# Calculated minimum direct gap and effective hole mass of crystals of 5 elements

Listed are 13 crystals of 5 elements together with their minimum direct gap and effective hole mass. The numbers come from calculations with mBJ, run in VASP. Structures were relaxed with PBEsol first, and the properties were then calculated on those fixed structures with a different method. The mean atomic mass column is derived from the formula and is not a computed property.

```
crystal        structure  mean atomic mass (u)  minimum direct gap (eV)  hole mass (mₑ)
Si3GeAs4SeO           P1                    55                     1.09            0.35
ZnHgSiSe2S2          P-4                    74                     2.26            0.65
Hg2Pb2Te2SeS        Pmm2                   148                     0.86            0.72
HfSi2Ge4SnO16       C2/m                    37                     3.92            1.80
LiTaNbHO6             R3                    38                     4.07            1.99
Cs2LiIrC6N6        Fm-3m                    39                     6.26            2.35
ZrHfTiGeO8           I-4                    43                     4.40            2.42
HfSiGeSnO8         I-4m2                    44                     4.62            2.86
ZrHfSiSnO8          Pmmm                    45                     3.09            2.96
HfTiSiGeO8         I-4m2                    38                     3.70            3.07
ZrHfSiGeO8         I-4m2                    42                     6.11            3.25
RbBe2BO3F2           R32                    22                     9.91            3.71
KBe2BO3F2            R32                    17                    10.14            3.88
```

By and large, the mean atomic mass and the minimum direct gap move in opposite directions here: where the mean atomic mass is higher, the minimum direct gap is usually smaller. There are exceptions, HfSiGeSnO8 among them. Its mean atomic mass (44 u) is higher than that of HfTiSiGeO8 (38 u), while its minimum direct gap (4.62 eV) is larger than that of HfTiSiGeO8 (3.70 eV).